### Crystals that contain silicon: mean nearest-neighbour distance, density and minimum optical phonon frequency

For 13 crystals that contain silicon, the table gives mean nearest-neighbour distance, density and minimum optical phonon frequency. The values come from SevenNet-l3i5 calculations run in SevenNet 0.13.0.

| crystal | structure | mean nearest-neighbour distance (Å) | density (g/cm³) | min. optical phonon at Γ (cm⁻¹) |
|---|---|---|---|---|
| K2Sr8Si3S5 | Fmm2 | 2.836 | 3.171 | 27 |
| PtSiPb | half-Heusler | 2.773 | 10.887 | 32 |
| Hf3Ti3Si2C4 | P3m1 | 2.292 | 8.061 | 53 |
| Si2Ge3Sn2C | Cmm2 | 2.267 | 4.946 | 54 |
| HfSi3Ge2C2 | Pm | 2.021 | 5.477 | 58 |
| CaCdSi2O6 | C2/c | 1.761 | 3.971 | 74 |
| CoPdSi2 | Pmc2_1 | 2.332 | 6.832 | 76 |
| HfTi2WSi4 | Pmm2 | 2.598 | 7.524 | 82 |
| TiCoSi4 | Amm2 | 2.405 | 4.551 | 101 |
| TaNbVSi6 | P2 | 2.538 | 6.421 | 105 |
| ZnIn2SiO6 | R-3 | 1.912 | 6.421 | 111 |
| Co2Ni2SiGe | P3m1 | 2.343 | 8.291 | 111 |
| Si3Sn | Fmm2 | 2.432 | 3.371 | 135 |

No clear trend links mean nearest-neighbour distance to minimum optical phonon frequency in this set. The highest minimum optical phonon frequency in the table belongs to Si3Sn, at 135 cm⁻¹, and the lowest to K2Sr8Si3S5, at 27 cm⁻¹. For the 3 entries that contain carbon, the mean minimum optical phonon frequency comes to 55 cm⁻¹, while the rest come to 85 cm⁻¹.